Listed below are the mean nearest-neighbour distance, work function and surface energy of 7 films that contain nitrogen, as calculated with r2SCAN using VASP.

```
crystal	crystal structure	film	mean nearest-neighbour distance (Å)	work function (eV)	surface energy (J/m²)
ScAl5N6(010)	C2/m	4.4 Å	2.0179	4.3	4.044
Ta5NbC3N3(010)	Amm2	13.6 Å	2.0687	4.5	3.353
ZrTi2CN2(110)	I4mm	6.5 Å	2.1011	2.9	1.512
TaNbCN(11-20)	P3m1	9.0 Å	2.1225	4.2	3.075
TaNb2CN2(110)	I4mm	4.4 Å	2.1409	3.2	1.322
Hf2CN(11-20)	R-3m	4.8 Å	2.2077	3.4	3.655
Ba2N(10-11)	R-3m	16.8 Å	2.6706	2.0	0.291
```

Where the surface energy is higher, the work function is mostly larger too. Counter to this tendency, the work function of ScAl5N6(010) (4.3 eV) is smaller than that of Ta5NbC3N3(010) (4.5 eV), even though the surface energy of ScAl5N6(010) is higher (4.044 J/m² vs 3.353 J/m²). The highest surface energy in the table is found for ScAl5N6(010), at 4.044 J/m², and the lowest for Ba2N(10-11), at 0.291 J/m².